This section collects Fermi velocity, formation energy and band gap for 6 crystals of space group R-3m that contain oxygen. The values are results of PBEsol calculations carried out with ABINIT 10.8.3. Note on the table: the mean atomic mass follows from the formula and is not an output of the calculations.

```json
[
  {"crystal": "NbBiO2", "mean atomic mass (u)": 83, "mean Fermi velocity (×10⁵ m/s)": 3.4, "formation energy (eV/atom)": -1.58, "band gap (eV)": 0.00},
  {"crystal": "LiWO2", "mean atomic mass (u)": 56, "mean Fermi velocity (×10⁵ m/s)": 8.2, "formation energy (eV/atom)": -1.84, "band gap (eV)": 0.00},
  {"crystal": "ScNbO2", "mean atomic mass (u)": 42, "mean Fermi velocity (×10⁵ m/s)": 5.7, "formation energy (eV/atom)": -2.33, "band gap (eV)": 0.00},
  {"crystal": "ZnCuO2", "mean atomic mass (u)": 40, "mean Fermi velocity (×10⁵ m/s)": 2.4, "formation energy (eV/atom)": -0.84, "band gap (eV)": 0.00},
  {"crystal": "LiMoO2", "mean atomic mass (u)": 34, "mean Fermi velocity (×10⁵ m/s)": 7.5, "formation energy (eV/atom)": -1.95, "band gap (eV)": 0.00},
  {"crystal": "MgCuO2", "mean atomic mass (u)": 30, "mean Fermi velocity (×10⁵ m/s)": 1.3, "formation energy (eV/atom)": -1.52, "band gap (eV)": 0.00}
]
```

There is a general tendency for the formation energy to be lower in crystals whose Fermi velocity is higher. An exception is found in LiWO2 and ScNbO2. The Fermi velocity is 8.2 ×10⁵ m/s for LiWO2 and 5.7 ×10⁵ m/s for ScNbO2, so LiWO2 has the higher Fermi velocity, while its formation energy, -1.84 eV/atom, is higher than that of ScNbO2, -2.33 eV/atom. Of all entries, ScNbO2 shows the lowest formation energy, -2.33 eV/atom, and ZnCuO2 the highest, -0.84 eV/atom.